### Data on crystals of two elements: Fermi velocity and density of states near the Fermi level

For 8 crystals of two elements, the Fermi velocity and density of states near the Fermi level were calculated with LDA+SOC using FLEUR, and the results are given below. The crystal structures were relaxed beforehand with r2SCAN. Mean atomic masses come from the formulas, not from the calculations.

```
crystal,structure,mean Fermi velocity (×10⁵ m/s),DOS within 0.2 eV of the Fermi level (states/eV per atom),mean atomic mass (u)
ZrPd3,Cu3Au type,2.40,0.4,102.62
AlCo,CsCl type,3.07,0.5,42.96
VS,NiAs type,3.35,0.8,41.50
LuPd3,Cu3Au type,3.76,0.7,123.56
NbS,NiAs type,5.05,0.7,62.48
AlRu,CsCl type,5.57,0.8,64.03
WMo2,CdI2 type,7.26,0.6,125.25
AlNi,CsCl type,7.40,0.4,42.84
```

The mean atomic mass and the density of states near the Fermi level show no clear relation in this table.